# Band gaps of crystals that contain yttrium

The table below holds 12 crystals that contain yttrium. Its columns give the band gaps. The values come from calculations with rSCAN in VASP 6.6.1. The atomic positions and cells had already been relaxed with PBE. The mean atomic mass follows from the formula, not from the calculations.

```
crystal      structure  band gap (eV)  mean atomic mass (u)
YBi2              Cmce           0.00                   169
NaYBi           I4/mmm           0.00                   107
Y2AgGe2         P4/mbm           0.00                    86
YIn2N3            Immm           0.74                    60
LaLuY2O6            Cm           4.07                    59
YInN2           P4/nmm           1.14                    58
Y2Al2SiGe         Amm2           0.00                    55
Y2Si3As4O3     P-42_1m           1.12                    51
Y4PClO4           P2/m           1.62                    49
YScAl2In2N6         C2           2.01                    42
Y3ScO6              R3           5.12                    41
Y3AlO6              R3           5.20                    39
```

LaLuY2O6 and YInN2 have nearly the same mean atomic mass: 59 u and 58 u. Their band gap differs clearly: 4.07 eV against 1.14 eV. Crystals with a higher mean atomic mass mostly have a smaller band gap. This is a tendency, not a strict rule. One exception is LaLuY2O6 against Y2Si3As4O3. LaLuY2O6 has the higher mean atomic mass (59 u against 51 u). Yet its band gap is larger: 4.07 eV against 1.12 eV. The mean band gap is 3.43 eV for the 5 crystals that contain oxygen. It is 0.56 eV for the others.